**Elastic constant C13, band gap and Poisson's ratio across crystals that contain arsenic**

Below are elastic constant C13, band gap and Poisson's ratio of 8 crystals that contain arsenic. None of the values is measured. They were computed in SIESTA 5.4.2 with WC.

| crystal | C13 (GPa) | band gap (eV) | Poisson's ratio |
|---|---|---|---|
| Li4AsH (I4_1/a) | 17.17 | 0.872 | 0.32 |
| Sr2AsBr (R-3m) | 21.68 | 1.422 | 0.25 |
| B2SbAs (P3m1) | 25.55 | 0.664 | 0.16 |
| LiBeAs (P4/nmm) | 26.06 | 1.071 | 0.24 |
| Ga2SbAs (P3m1) | 26.23 | 0.000 | 0.26 |
| MgGeAs2 (I-42d) | 45.61 | 0.520 | 0.31 |
| CuAsS2 (P3m1) | 67.70 | 0.541 | 0.34 |
| NbAs (I4_1md) | 115.40 | 0.000 | 0.27 |

The trend is negative. A larger band gap usually comes with a lower elastic constant C13. Compare CuAsS2 with Ga2SbAs. The band gap of CuAsS2 is larger, at 0.541 eV against 0.000 eV. The elastic constant C13 of CuAsS2 is higher, at 67.70 GPa against 26.23 GPa. This breaks the trend. For elastic constant C13, NbAs leads with 115.40 GPa. Li4AsH comes last with 17.17 GPa.